Calculated density of states near the Fermi level, degree of spin polarisation near the Fermi level and net spin moment per atom across crystals that contain copper

The table lists the density of states near the Fermi level, degree of spin polarisation near the Fermi level and net spin moment per atom of 9 crystals that contain copper, which we calculate with PBE in Quantum ESPRESSO 7.5.

```
crystal             DOS within 0.2 eV of the Fermi level (states/eV per atom)  degree of spin polarisation (%)  net moment per atom (μB)
La2CuSnO6 (R-3)                                                           0.3                               98                      0.10
GaInCuO4 (R3m)                                                            0.3                               91                      0.14
K2FeCuBr6 (P4/mmm)                                                        0.5                               46                      0.43
Al3Co2Cu (C2/m)                                                           0.6                               31                      0.19
Ti4CoNiCu2 (P4mm)                                                         0.9                               19                      0.15
CoCu3Ag (Imm2)                                                            0.9                               67                      0.35
V2CuAuTe4 (P-6m2)                                                         0.9                               92                      0.52
CoNiCu (Imm2)                                                             1.2                               73                      0.79
Co3Ni4Cu (P2/m)                                                           1.3                               74                      0.97
```

Crystals with a larger net spin moment per atom mostly have a higher density of states near the Fermi level as well. K2FeCuBr6 and Ti4CoNiCu2 run against this tendency: K2FeCuBr6 has the larger net spin moment per atom of the two (0.43 μB against 0.15 μB), yet its density of states near the Fermi level, 0.5 states/eV per atom, is lower than that of Ti4CoNiCu2, 0.9 states/eV per atom. For the 3 crystals that contain nickel, the mean density of states near the Fermi level is 1.1 states/eV per atom, while the remaining crystals average 0.6 states/eV per atom.